For 10 crystals that contain oxygen, the formation energy, mean nearest-neighbour distance, minimum direct gap and density given here were obtained from calculations with r2SCAN+D3(BJ), performed in the unnamed code.

| crystal | structure | formation energy (eV/atom) | mean nearest-neighbour distance (Å) | minimum direct gap (eV) | density (g/cm³) |
|---|---|---|---|---|---|
| H6C8O | P2_1 | −0.1311 | 1.173 | 3.02 | 1.37 |
| SiO2 | P6_322 | −3.0140 | 1.605 | 6.25 | 2.16 |
| SeCO | R3m | −0.3748 | 1.339 | 4.50 | 2.57 |
| ZnO | P4_2/mnm | −1.6018 | 1.932 | 1.22 | 5.53 |
| MgZnSn2O4 | P4/nmm | −1.6419 | 2.048 | 1.79 | 5.63 |
| Zr3TiO8 | Pm-3m | −3.5442 | 2.142 | 2.06 | 5.94 |
| Ta3VO10 | Pm | −2.8975 | 1.836 | 1.94 | 6.72 |
| Ba2HfO4 | I4/mmm | −3.4731 | 2.243 | 4.03 | 7.40 |
| ScTaO4 | P-4m2 | −3.3763 | 2.008 | 3.44 | 7.71 |
| LuNbO4 | I4_1/a | −3.4542 | 1.942 | 4.30 | 7.81 |

Crystals with a higher density generally have a lower formation energy, although the relation is not strict. A counterexample is provided by ScTaO4 and Zr3TiO8. With a density of 7.71 g/cm³, ScTaO4 exceeds the 5.94 g/cm³ of Zr3TiO8 in this respect, yet its formation energy is higher: −3.3763 eV/atom, as opposed to −3.5442 eV/atom for Zr3TiO8. The density ranges from 1.37 g/cm³ for H6C8O to 7.81 g/cm³ for LuNbO4.